We calculated the minimum direct gaps of 11 crystals of four elements. The calculations used PBEsol and were run in Quantum ESPRESSO 7.5. All structures come from an earlier relaxation with PBE. The mean atomic mass is not a result of the calculations. It follows from the formula.

```json
[
  {"crystal": "NaLaZr2O6 (Fm-3m)", "minimum direct gap (eV)": 2.66, "mean atomic mass (u)": 44},
  {"crystal": "BaAl2SnO6 (R32)", "minimum direct gap (eV)": 0.31, "mean atomic mass (u)": 41},
  {"crystal": "AlGaIn2Se6 (Cm)", "minimum direct gap (eV)": 0.80, "mean atomic mass (u)": 80},
  {"crystal": "HfSnPb2O6 (I4/m)", "minimum direct gap (eV)": 2.40, "mean atomic mass (u)": 81},
  {"crystal": "Ba2LaTaO6 (R-3)", "minimum direct gap (eV)": 3.70, "mean atomic mass (u)": 69},
  {"crystal": "HfTiPb2O6 (P4mm)", "minimum direct gap (eV)": 2.14, "mean atomic mass (u)": 74},
  {"crystal": "Sc3AlInN5 (R3m)", "minimum direct gap (eV)": 1.60, "mean atomic mass (u)": 35},
  {"crystal": "MgSn2PbO6 (R3)", "minimum direct gap (eV)": 2.22, "mean atomic mass (u)": 56},
  {"crystal": "Sc2GeTe2Se2 (Imm2)", "minimum direct gap (eV)": 0.45, "mean atomic mass (u)": 82},
  {"crystal": "YSc8InN10 (P-1)", "minimum direct gap (eV)": 0.89, "mean atomic mass (u)": 35},
  {"crystal": "CaAs2H4O8 (P-1)", "minimum direct gap (eV)": 3.86, "mean atomic mass (u)": 21}
]
```

The minimum direct gap does not follow the mean atomic mass in any clear way here. Of the crystals in the table, 7 contain oxygen. They average 2.47 eV in minimum direct gap. The remaining crystals average 0.94 eV.

The minimum direct gap is largest for CaAs2H4O8 (3.86 eV) and smallest for BaAl2SnO6 (0.31 eV). With almost equal mean atomic masses (80 u and 81 u), AlGaIn2Se6 and HfSnPb2O6 still differ clearly in minimum direct gap: 0.80 eV against 2.40 eV.